# Crystals that contain antimony: volume per atom and bulk modulus

Here we report the volume per atom and bulk modulus for 8 crystals that contain antimony, all calculated with r2SCAN+rVV10 using VASP.

```
crystal        structure  volume per atom (Å³)  bulk modulus (GPa)
NiSb2O6            P-31m                  11.3              158.40
RuSb2               Pnnm                  21.3              131.08
AlSb         zinc blende                  29.3               57.33
SbO                Pm-3m                  16.3              121.48
NbFeSb      half-Heusler                  17.2              181.52
GaIn3Sb4           P-43m                  33.2               46.68
AlGa2SbAs2          P3m1                  24.6               67.10
GaInSb2           P4/mmm                  25.8               61.44
```

At 181.52 GPa, the bulk modulus of NbFeSb is the highest in the table. GaIn3Sb4 sits at the other end with 46.68 GPa. The data show a tendency for the volume per atom to fall as the bulk modulus rises, so crystals with a higher bulk modulus mostly show a smaller volume per atom. Compare RuSb2 with SbO: RuSb2 has a higher bulk modulus (131.08 GPa against 121.48 GPa), and still its volume per atom is larger (21.3 Å³ against 16.3 Å³). The 3 crystals that contain gallium have a mean bulk modulus of 58.41 GPa. The others average 129.96 GPa.